Minimum direct gap and formation energy of crystals that contain hafnium

The table lists minimum direct gap and formation energy for 13 crystals that contain hafnium, calculated with PBE in VASP 6.6.1.

| crystal | minimum direct gap (eV) | formation energy (eV/atom) |
|---|---|---|
| Hf4SeS7 (R3m) | 0.55 | -1.5380 |
| Li5HfP3 (C2/c) | 1.12 | -0.8165 |
| HfS2 (P2_1/c) | 1.20 | -1.4766 |
| HfSn3C4 (P-43m) | 2.14 | 0.5262 |
| Hf3GeO8 (C2/m) | 2.29 | -3.0162 |
| HfTiO4 (P-42_1m) | 2.41 | -3.2747 |
| Hf3SnO8 (Amm2) | 2.90 | -3.0037 |
| HfSnPb2O6 (R3m) | 3.00 | -1.9990 |
| SrHfAl2O6 (R32) | 3.69 | -3.0007 |
| Zr2HfGeO8 (P-42m) | 3.84 | -3.0253 |
| Sr2ZrHfO6 (P4/mcc) | 3.87 | -3.3561 |
| NaLaZrHfO6 (I-4) | 3.89 | -3.2342 |
| KLaHf2O6 (Imm2) | 4.02 | -3.2911 |

- KLaHf2O6 has the largest minimum direct gap (4.02 eV), Hf4SeS7 the smallest minimum direct gap (0.55 eV).
- Crystals with a higher formation energy mostly have a smaller minimum direct gap.
- The trend does not hold for HfSn3C4 and Hf4SeS7. HfSn3C4 has the higher formation energy, 0.5262 eV/atom against -1.5380 eV/atom, but its minimum direct gap is larger, 2.14 eV against 0.55 eV.
- Likewise, HfSnPb2O6 has a higher formation energy than Hf3GeO8 (-1.9990 eV/atom against -3.0162 eV/atom), and its minimum direct gap (3.00 eV) is nonetheless larger than that of Hf3GeO8 (2.29 eV).
- Averaged over the 9 crystals that contain oxygen, the minimum direct gap is 3.32 eV. Over the others it is 1.25 eV.